The table below lists the band gap, surface energy and electron affinity of 17 films that contain magnesium, as calculated with r2SCAN in the unnamed plane-wave code.

| crystal | crystal structure | film | band gap (eV) | surface energy (J/m²) | electron affinity (eV) |
|---|---|---|---|---|---|
| MgSn2Pb2Se5(100) | Imm2 | 8.3 Å | 1.256 | 0.277 | 3.34 |
| Mg2Cd3Te3Se2(010) | Cm | 4.5 Å | 2.802 | 0.305 | 3.20 |
| Mg2Zn2HgSe5(100) | I-4m2 | 8.3 Å | 1.734 | 0.401 | 4.01 |
| MgSe(11-20) | wurtzite | 4.2 Å | 3.730 | 0.451 | 2.94 |
| MgZnSe2(10-10) | R-3m | 6.6 Å | 0.613 | 0.478 | 4.43 |
| MgZn2Cd3O6(10-10) | P31m | 10.1 Å | 1.315 | 0.812 | 4.62 |
| MgH2(001) | rutile | 13.5 Å | 3.976 | 0.815 | 1.65 |
| MgCN2(11-20) | P6_3/mmc | 8.1 Å | 3.640 | 0.852 | 1.70 |
| MgZn4O5(110) | I4/mmm | 4.3 Å | 1.616 | 0.882 | 3.48 |
| MgZn2N2(10-11) | P-3m1 | 10.2 Å | 0.545 | 1.100 | 3.24 |
| Mg2Si(311) | antifluorite | 22.9 Å | 0.222 | 1.307 | 3.61 |
| Mg2SbN3(100) | Cmc2_1 | 10.3 Å | 1.989 | 1.409 | 3.07 |
| MgTiO3(11-20) | R3c | 5.1 Å | 3.737 | 1.414 | 3.21 |
| MgZnO2(010) | Pmc2_1 | 22.4 Å | 2.138 | 1.427 | 3.04 |
| Mg2C(110) | antifluorite | 7.7 Å | 0.538 | 1.472 | 3.46 |
| MgSiO3(11-20) | R-3 | 9.4 Å | 4.381 | 1.574 | 2.58 |
| MgGa2SiN4(100) | I-42m | 11.4 Å | 0.457 | 3.510 | 5.63 |

Of the crystals in the table, MgSiO3(11-20) has the largest band gap, at 4.381 eV, and Mg2Si(311) the smallest band gap, at 0.222 eV. Comparing the columns shows that a smaller electron affinity mostly accompanies a larger band gap, even if the pattern has exceptions. A counterexample appears with Mg2Zn2HgSe5(100) and MgZn2N2(10-11): with 1.734 eV against 0.545 eV, Mg2Zn2HgSe5(100) has the larger band gap, and still its electron affinity is larger, at 4.01 eV compared with 3.24 eV. The tendency is broken by MgZn2Cd3O6(10-10) and Mg2C(110) as well, since MgZn2Cd3O6(10-10) has the larger band gap (1.315 eV against 0.538 eV) while its electron affinity, 4.62 eV, is larger than the 3.46 eV of Mg2C(110).